Table: longitudinal speed of sound, bulk modulus and refractive index for crystals that contain chlorine

What follows are 7 crystals that contain chlorine with their longitudinal speed of sound, bulk modulus and refractive index. Every value comes from our own LDA calculations in Quantum ESPRESSO.

```
crystal  structure  longitudinal speed of sound (km/s)  bulk modulus (GPa)  long-wavelength refractive index
CsCl     CsCl type                               3.129                24.9                             1.779
Cs3KCl4      Im-3m                               3.330                25.5                             1.754
CsK3Cl4      Im-3m                               3.940                27.6                             1.708
KCl      CsCl type                               4.469                29.9                             1.685
LiCl     rock salt                               5.816                41.0                             1.786
AgCl     rock salt                               3.632                70.0                             2.422
HfBN2Cl      I-4m2                               5.611               158.6                             2.474
```

If you sort by longitudinal speed of sound, you will see the bulk modulus climb along with it for most of the crystals, though not for every one. Take KCl (longitudinal speed of sound 4.469 km/s, bulk modulus 29.9 GPa) and AgCl (longitudinal speed of sound 3.632 km/s, bulk modulus 70.0 GPa). The first has the higher longitudinal speed of sound, but its bulk modulus is lower, which goes against the trend. Split the table in two: the 3 crystals that contain caesium average 3.466 km/s in longitudinal speed of sound, and the rest average 4.882 km/s.